The table below lists the lattice parameter b and net spin moment per atom of 6 crystals of space group Pnma, all calculated with LDA in CP2K.

\begin{tabular}{lrr}
\hline
crystal & b (Å) & net moment per atom (μB) \\
\hline
InNiBr3 & 3.7144 & 0.4 \\
MnP & 3.0779 & 0.7 \\
MnB & 2.9291 & 0.9 \\
MnAs & 3.3360 & 0.8 \\
FeP & 2.9951 & 0.0 \\
FeB & 2.9056 & 0.6 \\
\hline
\end{tabular}

For net spin moment per atom, MnB sits at the upper end of the table with 0.9 μB and FeP at the lower end with 0.0 μB. There is no obvious pattern linking the net spin moment per atom to the lattice parameter b in this set.